# Results for hafnium vacancies: defect formation energy and gap between filled and empty levels

The table that follows gives calculated values of defect formation energy and gap between filled and empty levels for 8 hafnium vacancies. All calculations were run in GPAW 26.7.0 with PBE+D3(BJ).

| crystal | crystal structure | defect | defect formation energy (eV) | gap between filled and empty levels (eV) |
|---|---|---|---|---|
| ZrHf3Se8 | C2/m | Hf vacancy (site 2 of 2), cell of 23 atoms | 7.1 | 0.000 |
| Hf2TeSe3 | P2_1/m | Hf vacancy (next to 6 Se), cell of 23 atoms | 6.1 | 0.000 |
| HfSnSe4 | P-3m1 | Hf vacancy, cell of 23 atoms | 6.9 | 0.000 |
| ZrHf2Se3S3 | P3m1 | Hf vacancy (next to 6 Se), cell of 35 atoms | 7.1 | 0.000 |
| HfSe2 | CdI2 type | Hf vacancy, −0.5% biaxial strain in the (0001) plane, cell of 26 atoms | 2.1 | 0.448 |
| ZrHf3Se3S5 | Cm | Hf vacancy (next to 4 S and 2 Se), cell of 23 atoms | 6.5 | 0.643 |
| ZrHfSeS3 | P3m1 | Hf vacancy, cell of 23 atoms | 6.5 | 0.794 |
| HfCl4 | P2/c | Hf vacancy, cell of 29 atoms | 0.6 | 1.336 |

Crystals with a larger gap between filled and empty levels tend to have a lower defect formation energy. Counter to this trend, the gap between filled and empty levels of the Hf vacancy in ZrHfSeS3 (0.794 eV) is larger than that of the Hf vacancy in HfSe2 (0.448 eV), and yet the defect formation energy of the Hf vacancy in ZrHfSeS3 (6.5 eV) is higher than that of the Hf vacancy in HfSe2 (2.1 eV). Here the defects carry no charge, and the energies assume that atoms are exchanged with the pure elements.